The table lists the work function, mean nearest-neighbour distance, band gap and density of states near the Fermi level of 6 films that contain phosphorus, calculated with PBEsol in Quantum ESPRESSO.

```
crystal       crystal structure                    film  work function (eV)  mean nearest-neighbour distance (Å)  band gap (eV)  DOS within 0.2 eV of the Fermi level (states/eV per atom)
YP(001)               rock salt                  16.8 Å                 4.2                               2.7728           0.00                                                       0.10
Nb2PC(11-20)           P6_3/mmc                   8.2 Å                 4.1                               2.2288           0.00                                                       0.62
InP(110)                      –  8 Å, In at the surface                 4.8                               2.6128           0.00                                                       0.34
CoP(001)                      –  11 Å, P at the surface                 5.1                               2.1748           0.00                                                       0.39
NbP(11-20)              WC type                   9.9 Å                 4.1                               2.4815           0.00                                                       0.54
GaInP2(110)                   –  8 Å, Ga at the surface                 5.2                               2.5017           0.00                                                       0.38
```

Crystals with a larger mean nearest-neighbour distance mostly have a lower density of states near the Fermi level. The tendency does not hold for Nb2PC(11-20) and CoP(001). Although Nb2PC(11-20) has a larger mean nearest-neighbour distance (2.2288 Å against 2.1748 Å), its density of states near the Fermi level of 0.62 states/eV per atom is higher than the 0.39 states/eV per atom of CoP(001).